# Calculated effective electron mass and band gap for crystals that contain boron

Below are the effective electron mass and band gap for 13 crystals that contain boron. All values are my own calculations, done with TPSS in VASP.

| crystal | electron mass (mₑ) | band gap (eV) |
|---|---|---|
| AlBN2 (Pca2_1) | 0.678 | 4.59 |
| YBO3 (cubic perovskite) | 0.478 | 2.96 |
| AlB5N6 (R3) | 0.452 | 5.24 |
| AlBN2 (R3m) | 0.415 | 3.18 |
| BN (zinc blende) | 0.375 | 4.45 |
| AlBP2 (R3m) | 0.325 | 0.68 |
| Ga3B2N5 (I-4m2) | 0.311 | 2.74 |
| BAs (zinc blende) | 0.289 | 1.19 |
| GaBPN (P3m1) | 0.222 | 0.49 |
| InBN2 (P3m1) | 0.137 | 0.63 |
| InBN2 (R3m) | 0.136 | 0.65 |
| AlIn3B2N6 (P31m) | 0.129 | 0.65 |
| Al2In3BN6 (P31m) | 0.123 | 0.68 |

AlB5N6 has the largest band gap in the table, 5.24 eV, and GaBPN has the smallest band gap, 0.49 eV. Sorting by effective electron mass roughly sorts by band gap too, since larger effective electron masses tend to come with larger band gaps. An exception is GaBPN: its effective electron mass is larger than that of Al2In3BN6 (0.222 mₑ against 0.123 mₑ), yet its band gap is smaller (0.49 eV against 0.68 eV). Averaged over the 4 crystals that contain indium, the band gap is 0.65 eV. For the rest it is 2.84 eV. Whether every crystal here can actually be made is not something these calculations show. Some are only known on paper.